Using UPET 0.3.1 with PET-OMat-S, we obtained the mean nearest-neighbour distance and density of 15 crystals of space group P-31m, listed below. The mean atomic mass is not a calculated result but follows directly from the formula.

| crystal | mean nearest-neighbour distance (Å) | density (g/cm³) | mean atomic mass (u) |
|---|---|---|---|
| Na2VF6 | 1.9874 | 2.9 | 23.4 |
| Li2ZrF6 | 2.0414 | 3.5 | 24.3 |
| Cd2BiAsS6 | 2.5261 | 4.5 | 70.1 |
| CdP2O6 | 1.7889 | 4.9 | 30.0 |
| Li2HfF6 | 2.0252 | 5.0 | 34.0 |
| NiAs2O6 | 1.8918 | 5.5 | 33.8 |
| CdAs2O6 | 1.9207 | 5.7 | 39.8 |
| NiSb2O6 | 2.0345 | 6.2 | 44.2 |
| CdSb2O6 | 2.0600 | 6.2 | 50.2 |
| PbAs2O6 | 1.9518 | 6.3 | 50.3 |
| In2MoO6 | 1.9986 | 6.4 | 46.8 |
| CaIr2O6 | 2.0275 | 7.2 | 57.8 |
| CdBi2O6 | 2.1802 | 7.7 | 69.6 |
| AuPdSn2 | 2.7980 | 10.1 | 135.2 |
| W2Si | 2.4430 | 12.1 | 131.9 |

The mean nearest-neighbour distance and the mean atomic mass broadly rise together: where the mean nearest-neighbour distance is larger, the mean atomic mass is mostly higher. Compare Li2ZrF6 and PbAs2O6: the mean nearest-neighbour distance is larger for Li2ZrF6 (2.0414 Å against 1.9518 Å), while the mean atomic mass of Li2ZrF6 is lower (24.3 u against 50.3 u).